### Formation energy and density of states near the Fermi level across crystals of space group P-6m2 that contain magnesium

Each row is one of 17 crystals of space group P-6m2 that contain magnesium. The columns give formation energy and density of states near the Fermi level. Every value was calculated with PBEsol, using VASP.

| crystal | formation energy (eV/atom) | DOS within 0.2 eV of the Fermi level (states/eV per atom) |
|---|---|---|
| Y2Mg3In3 | -0.05 | 0.653 |
| LuMg6Hf | 0.08 | 0.627 |
| MgZr4GeC2 | -0.70 | 0.583 |
| MgTaInC | -0.12 | 0.502 |
| CaMgSi | -0.26 | 0.487 |
| Li5Mg | -0.01 | 0.477 |
| Mg7Sn | -0.06 | 0.458 |
| Mg2MoN2Cl | -0.75 | 0.441 |
| Mg7Al | 0.02 | 0.413 |
| MgZnGeSb2 | 0.03 | 0.385 |
| MgInAu2Sn | -0.35 | 0.353 |
| Mg3Au | -0.20 | 0.348 |
| Mg2MoN2F | -1.25 | 0.336 |
| Mg4AuAs3 | -0.27 | 0.303 |
| Mg4AgAs3 | -0.21 | 0.257 |
| Mg4CuAs3 | -0.22 | 0.171 |
| MgBC | -0.02 | 0.167 |

The density of states near the Fermi level spans from 0.167 states/eV per atom for MgBC to 0.653 states/eV per atom for Y2Mg3In3. There is no clear pattern between the density of states near the Fermi level and the formation energy in this data. Along Mg4CuAs3 0.171 states/eV per atom, Mg4AgAs3 0.257 states/eV per atom, Mg4AuAs3 0.303 states/eV per atom, one element moves down a group. The density of states near the Fermi level goes up without a break. The 3 crystals that contain arsenic have a mean density of states near the Fermi level of 0.244 states/eV per atom. The others average 0.445 states/eV per atom.